Listed are 9 crystals that contain tantalum with their densities of states near the Fermi level, as calculated with PBE in Quantum ESPRESSO 7.5. The mean atomic mass column follows directly from each formula and was not calculated.

\begin{tabular}{lrrr}
\hline
crystal & structure & mean atomic mass (u) & DOS within 0.2 eV of the Fermi level (states/eV per atom) \\
\hline
TiTa & CsCl type & 114.4 & 2.07 \\
HfTaW & Imma & 181.1 & 1.09 \\
TaW & Cmmm & 182.4 & 0.76 \\
Ta2CoMo & Heusler & 129.2 & 0.69 \\
ZrTaC2 & Pmm2 & 74.0 & 0.67 \\
Ti2TaN3 & P-6m2 & 53.1 & 0.58 \\
Ta3Al5 & Pmmm & 84.7 & 0.51 \\
TaNb2CN2 & P3m1 & 67.8 & 0.41 \\
TiTaAlC & P-3m1 & 67.0 & 0.28 \\
\hline
\end{tabular}

The highest density of states near the Fermi level is found for TiTa and the lowest density of states near the Fermi level for TiTaAlC, at 2.07 states/eV per atom and 0.28 states/eV per atom. Crystals with a higher mean atomic mass mostly have a higher density of states near the Fermi level. One exception is TaW compared with TiTa: its mean atomic mass is higher (182.4 u against 114.4 u), but its density of states near the Fermi level is lower (0.76 states/eV per atom against 2.07 states/eV per atom). A further deviation concerns TaNb2CN2 and Ti2TaN3. Although TaNb2CN2 has the higher mean atomic mass (67.8 u, compared with 53.1 u for Ti2TaN3), its density of states near the Fermi level is lower, at 0.41 states/eV per atom compared with 0.58 states/eV per atom for Ti2TaN3. Separating the 3 crystals that contain carbon gives a mean density of states near the Fermi level of 0.45 states/eV per atom for them and 0.95 states/eV per atom for the rest.